## Crystals that contain gallium, calculated mean nearest-neighbour distance and net spin moment per atom

Below are mean nearest-neighbour distance and net spin moment per atom of 11 crystals that contain gallium. All values come from r2SCAN calculations in GPAW.

```
crystal    structure  mean nearest-neighbour distance (Å)  net moment per atom (μB)
Ga4CoIr3       Im-3m                                2.600                      0.08
GaFeCo2         Cmmm                                2.450                      1.32
MnGa4Ir3       Im-3m                                2.626                      0.34
V4GaTe8        F-43m                                2.658                      0.54
MnGaCo2      Heusler                                2.465                      1.09
MnGaSe2I        P2/m                                2.611                      0.00
TiMn2Ga5      I4/mmm                                2.616                      0.72
GaCo       CsCl type                                2.470                      0.19
MnGa4FeO8      F-43m                                2.007                      0.65
MnGa4          Im-3m                                2.411                      0.00
MnGaPd2      Heusler                                2.672                      1.09
```

The net spin moment per atom and the mean nearest-neighbour distance show no clear relation in this table.